## Calculated work function, surface energy and mean nearest-neighbour distance for a set of films that contain germanium

Here are the calculated work function, surface energy and mean nearest-neighbour distance for 11 films that contain germanium, obtained with PBE in VASP.

```
crystal,crystal structure,film,work function (eV),surface energy (J/m²),mean nearest-neighbour distance (Å)
GeSb2Te4(10-11),R-3m,3.7 Å,4.872,0.30,2.917
NiRuSiGe(001),P2_1,4.8 Å,4.783,1.51,2.333
Ni2Ge(10-10),P6_3/mmc,7.0 Å,4.745,1.55,2.375
Ge2Sb2Te5(010),Cm,9.2 Å,4.680,0.18,2.817
HfPtGe2(100),Pmn2_1,3.9 Å,4.504,1.12,2.583
LaMn2Ge2(101),I4/mmm,3.8 Å,4.475,1.36,2.561
FeGe(10-10),P6/mmm,14.3 Å,4.378,1.44,2.442
GePb(110),zinc blende,13.7 Å,4.265,0.49,2.785
Ta3Si5Ge(001),C2,6.6 Å,4.231,2.34,2.627
ScAuGe(100),P4/nmm,9.5 Å,3.769,0.69,2.724
ZrTiGe2(010),Amm2,7.7 Å,3.733,1.49,2.697
```

The work function is largest for GeSb2Te4(10-11) (4.872 eV) and smallest for ZrTiGe2(010) (3.733 eV). The surface energy does not follow the work function in any clear way in this set.